# Band gaps across crystals of space group P4/mmm

The table lists band gaps for 10 crystals of space group P4/mmm, calculated with optB88-vdW in CP2K. The calculations use structures relaxed with r2SCAN. Mean atomic masses follow from the chemical formulas and are not results of the calculations.

| crystal | mean atomic mass (u) | band gap (eV) |
|---|---|---|
| K2SnPbF6 | 51.8 | 2.10 |
| Ba2TiSnO6 | 53.7 | 2.32 |
| TaAl5CuMo | 59.4 | 0.00 |
| Rb2SnPbF6 | 61.1 | 2.16 |
| Cs2SnPbF6 | 70.6 | 2.06 |
| Tl2SnPbF6 | 84.9 | 0.92 |
| AlRu3Mo2 | 87.0 | 0.00 |
| NbRh | 97.9 | 0.00 |
| AlCuPt2 | 120.2 | 0.00 |
| CuAgPt2 | 140.4 | 0.00 |

In most cases, the band gap decreases as the mean atomic mass increases. An exception: the mean atomic mass of Tl2SnPbF6 is higher than that of TaAl5CuMo (84.9 u against 59.4 u), whereas its band gap is larger (0.92 eV against 0.00 eV). Separating the 5 crystals that contain tin gives a mean band gap of 1.91 eV for them and 0.00 eV for the rest.